The band gap and effective hole mass given here for 6 crystals that contain zinc are calculated values (r2SCAN+D3(BJ), GPAW 26.7.0). All crystal structures were relaxed beforehand with r2SCAN.

```
crystal     structure  band gap (eV)  hole mass (mₑ)
Zn2Al3InO8       R-3m            3.5             1.8
Na6ZnS4        P6_3mc            2.8             0.8
Li6ZnS4        P6_3mc            3.5             0.7
ZnAlAsS           R3m            1.8             0.3
Zn2TeSe          P3m1            1.0             0.3
ZnCd4HgTe6         Pm            0.9             0.2
```

Zn2Al3InO8 has the largest effective hole mass of all entries, 1.8 mₑ, while ZnCd4HgTe6 has the smallest effective hole mass, 0.2 mₑ. The band gap tends to increase with the effective hole mass: crystals whose effective hole mass is larger mostly have a larger band gap. Compared with Li6ZnS4, Na6ZnS4 has a larger effective hole mass (0.8 mₑ against 0.7 mₑ) and nevertheless a smaller band gap (2.8 eV against 3.5 eV).